**Results for crystals that contain oxygen: volume per atom and minimum direct gap**

Listed here are volume per atom and minimum direct gap for 8 crystals that contain oxygen. They were obtained from calculations with the unnamed plane-wave code at the r2SCAN0 level. The mean atomic mass is not a calculated quantity. It follows directly from the chemical formula.

```json
[
  {"crystal": "Cs2Pb2O3", "structure": "R-3m", "mean atomic mass (u)": 104.03, "volume per atom (Å³)": 26.771, "minimum direct gap (eV)": 2.878},
  {"crystal": "Cs2Sn2O3", "structure": "R-3m", "mean atomic mass (u)": 78.75, "volume per atom (Å³)": 25.737, "minimum direct gap (eV)": 2.478},
  {"crystal": "Cs2Ge2O3", "structure": "R-3m", "mean atomic mass (u)": 65.58, "volume per atom (Å³)": 23.289, "minimum direct gap (eV)": 2.786},
  {"crystal": "WO3", "structure": "P4/nmm", "mean atomic mass (u)": 57.96, "volume per atom (Å³)": 13.672, "minimum direct gap (eV)": 2.792},
  {"crystal": "HfSnO4", "structure": "I4_1md", "mean atomic mass (u)": 60.20, "volume per atom (Å³)": 12.141, "minimum direct gap (eV)": 5.472},
  {"crystal": "SnO2", "structure": "rutile", "mean atomic mass (u)": 50.24, "volume per atom (Å³)": 11.779, "minimum direct gap (eV)": 4.376},
  {"crystal": "TiSnO4", "structure": "I4_1md", "mean atomic mass (u)": 38.43, "volume per atom (Å³)": 10.993, "minimum direct gap (eV)": 4.625},
  {"crystal": "HfSiO4", "structure": "I4_1/amd", "mean atomic mass (u)": 45.10, "volume per atom (Å³)": 10.635, "minimum direct gap (eV)": 8.895}
]
```

In general, the volume per atom is smaller where the minimum direct gap is larger. The relation is a tendency, not a rule. Cs2Pb2O3 and Cs2Ge2O3 do not follow this tendency. Cs2Pb2O3 has the larger minimum direct gap (2.878 eV against 2.786 eV), but its volume per atom (26.771 Å³) is larger than that of Cs2Ge2O3 (23.289 Å³). The largest minimum direct gap in the table belongs to HfSiO4 (8.895 eV), the smallest to Cs2Sn2O3 (2.478 eV). The 3 crystals that contain caesium have a mean minimum direct gap of 2.714 eV. For the others the mean is 5.232 eV.